### A table of volume per atom, minimum optical phonon frequency and maximum zone-centre phonon frequency without LO shift for crystals of two elements

We used UPET 0.3.1 with PET-OMAD-S to calculate the volume per atom, minimum optical phonon frequency and maximum zone-centre phonon frequency without LO shift of 16 crystals of two elements, and the table summarizes what came out.

\begin{tabular}{lrrrr}
\hline
crystal & structure & volume per atom (Å³) & min. optical phonon at Γ (cm⁻¹) & max. phonon at Γ, no LO shift (cm⁻¹) \\
\hline
KNa2 & P6\_3/mmc & 46.7 & 32.28 & 138.3 \\
GeSn3 & P-4m2 & 31.6 & 39.40 & 209.6 \\
NaHg2 & P6/mmm & 23.3 & 34.65 & 128.3 \\
Ag2Sn & antifluorite & 21.9 & 90.54 & 150.1 \\
Mg2Ge & P4/nmm & 20.2 & 96.21 & 305.3 \\
PdSn & NiAs type & 19.7 & 112.48 & 217.6 \\
NiBi & NiAs type & 18.9 & 95.24 & 210.5 \\
GeO2 & R32 & 18.8 & -62.93 & 950.9 \\
Zr2Fe & I4/mcm & 17.9 & 95.92 & 203.0 \\
HfTi3 & P4/mmm & 17.9 & 101.32 & 209.8 \\
TaW3 & Cu3Au type & 16.5 & 88.66 & 207.8 \\
CaC2 & P-1 & 15.5 & 231.85 & 1858.3 \\
Al2Os & I4/mmm & 13.8 & 243.26 & 446.9 \\
W4N3 & I4/mmm & 10.9 & -190.92 & 638.7 \\
MoB2 & P6/mmm & 8.6 & 303.68 & 850.5 \\
NiB & Pnma & 7.9 & 178.04 & 782.0 \\
\hline
\end{tabular}

There is a general tendency for the maximum zone-centre phonon frequency without LO shift to be lower where the volume per atom is larger. Mg2Ge and TaW3 go against this tendency: with a volume per atom of 20.2 Å³, Mg2Ge exceeds TaW3 (16.5 Å³) in this respect, yet its maximum zone-centre phonon frequency without LO shift, 305.3 cm⁻¹, is higher than that of TaW3, 207.8 cm⁻¹. The largest volume per atom in the table belongs to KNa2, at 46.7 Å³, while NiB has the smallest, at 7.9 Å³. NiBi and GeO2 have nearly the same volume per atom (18.9 Å³ and 18.8 Å³), yet their maximum zone-centre phonon frequency without LO shift differs clearly, 210.5 cm⁻¹ against 950.9 cm⁻¹. Where the phonon table shows a negative frequency, this denotes an imaginary frequency, so the structure cannot be considered stable in this form.